**Crystals that contain aluminium and their minimum optical phonon frequency and elastic constant C33**

The table below gives the minimum optical phonon frequency and elastic constant C33 of 17 crystals that contain aluminium. All values come from LDA calculations carried out in SIESTA.

```
crystal     structure  min. optical phonon at Γ (cm⁻¹)  C33 (GPa)
YAlN2            R-3m                              175      434.2
AlBAsN            R3m                              156      364.7
Al2NiRu        P4/mmm                              174      356.2
Al3Co2          P-3m1                              208      324.1
AlGaS3            R32                              100      176.4
AlGaS3            R-3                               87      174.6
Al5Co            R-3c                              −95      171.0
Al2SbAs           R3m                               59      127.0
Al2CuAsS2       I-4m2                               75      117.1
Al2CuAsSe2      I-4m2                               62      104.1
AlIn2As3        P-3m1                               50      101.6
Al2BiAs         P-4m2                               61       85.4
AlIn2Sb2P       I-4m2                               50       83.2
AlAuTe2         I-42d                               16       75.2
AlSbP2            R3m                               48       50.1
Al2SeS            R3m                               74       40.5
Al2TeSe         P-6m2                               15       37.4
```

Among these crystals, YAlN2 has the highest elastic constant C33, 434.2 GPa, and Al2TeSe the lowest, 37.4 GPa. The table shows a general tendency for the minimum optical phonon frequency to rise as the elastic constant C33 rises. Compare Al5Co with Al2SeS. The elastic constant C33 of Al5Co is higher (171.0 GPa against 40.5 GPa), while its minimum optical phonon frequency is lower (−95 cm⁻¹ against 74 cm⁻¹). A mean elastic constant C33 of 60.7 GPa characterizes the 3 crystals that contain selenium, compared with 188.6 GPa for the others.

Whenever a phonon frequency in the table is negative, it represents an imaginary frequency, and the structure in question is not stable in this form.